Minimum direct gaps: calculated values for crystals that contain oxygen

The table lists the minimum direct gaps of 11 crystals that contain oxygen, calculated with PBE0@PBE in GPAW. The structures used here come from an earlier relaxation with PBEsol. Unlike the calculated properties, the mean atomic mass requires nothing beyond the formula.

| crystal | minimum direct gap (eV) | mean atomic mass (u) |
|---|---|---|
| Hf2N2O (Cm) | 3.98 | 80.2 |
| CaZr3Pb2O9 (Amm2) | 5.18 | 58.1 |
| ZnCdW2O8 (P2) | 5.46 | 56.1 |
| TaAlSn2O6 (P4/mmm) | 2.92 | 54.1 |
| NaLaSn2O6 (P4/mmm) | 4.58 | 49.5 |
| MgZn6CdO8 (Cm) | 3.27 | 41.1 |
| AlInO3 (R-3c) | 4.41 | 38.0 |
| CaO (rock salt) | 6.77 | 28.0 |
| Li4TeO5 (P-1) | 5.60 | 23.5 |
| NaHO (R3m) | 5.97 | 13.3 |
| Li8SiO6 (P6_3cm) | 7.11 | 12.0 |

Li8SiO6 has the largest minimum direct gap in the table (7.11 eV). The smallest minimum direct gap is found for TaAlSn2O6 (2.92 eV). As a rule, a higher mean atomic mass goes with a smaller minimum direct gap, though not in every case. CaZr3Pb2O9 and MgZn6CdO8 run against this tendency. Although the mean atomic mass of CaZr3Pb2O9 is higher, 58.1 u as against 41.1 u, its minimum direct gap (5.18 eV) is larger than that of MgZn6CdO8 (3.27 eV). Another exception is ZnCdW2O8. Its mean atomic mass of 56.1 u is higher than the 38.0 u of AlInO3, yet its minimum direct gap, 5.46 eV, is larger than that of AlInO3 (4.41 eV).